# Computed outward shift of the neighbours, maximum shift of a host atom and defect formation energy of point defects in crystals that contain nitrogen

For 11 point defects in crystals that contain nitrogen, the outward shift of the neighbours, maximum shift of a host atom and defect formation energy given here were obtained from calculations with PBE, performed in the unnamed plane-wave code.

```
crystal	crystal structure	defect	mean outward shift of neighbours (Å)	max. shift of a host atom (Å)	defect formation energy (eV)
Sc2InN3	Immm	Sc vacancy, cell of 29 atoms	0.17	0.2	8.795
ScInN2	P4/mmm	Sc vacancy, cell of 31 atoms	0.15	0.2	8.467
Ga2In2AsPN2	Pm	In vacancy (site 1 of 4), cell of 23 atoms	0.38	0.4	3.621
ZrTiInN	P-6m2	In-on-Ti antisite, cell of 32 atoms	0.11	0.1	3.604
Zr2Hf3N5	R-3m	N vacancy (next to 6 Zr), cell of 29 atoms	0.06	0.1	3.030
TaNbN2	Amm2	N vacancy, +3% biaxial strain in the (11-20) plane, cell of 31 atoms	0.01	0.1	2.686
TiTaN2	P-3m1	Ti vacancy, cell of 35 atoms	0.12	0.2	2.646
Ga2AsN	Cm	N vacancy (site 1 of 4), cell of 31 atoms	0.12	0.8	1.348
Fe8CN	Fm-3m	N vacancy, cell of 39 atoms	-0.07	0.1	0.798
TaWN2	Pmm2	Ta vacancy (site 2 of 2), cell of 23 atoms	0.10	0.1	0.642
Nb2CN	P3m1	C vacancy, cell of 35 atoms	-0.06	0.3	0.583
```

In general, the outward shift of the neighbours tends to be larger where the defect formation energy is higher. One deviation concerns the N vacancy in Zr2Hf3N5 and the N vacancy in Ga2AsN. The defect formation energy is higher for the N vacancy in Zr2Hf3N5, at 3.030 eV against 1.348 eV, but the outward shift of the neighbours of the N vacancy in Zr2Hf3N5, 0.06 Å, is smaller than that of the N vacancy in Ga2AsN, 0.12 Å. The crystals the In vacancy in Ga2In2AsPN2 and the In-on-Ti antisite in ZrTiInN are almost equal in defect formation energy (3.621 eV and 3.604 eV) but distinctly different in outward shift of the neighbours (0.38 Å and 0.11 Å). Only neutral defects are considered, and the energies assume that atoms are exchanged with the pure elements.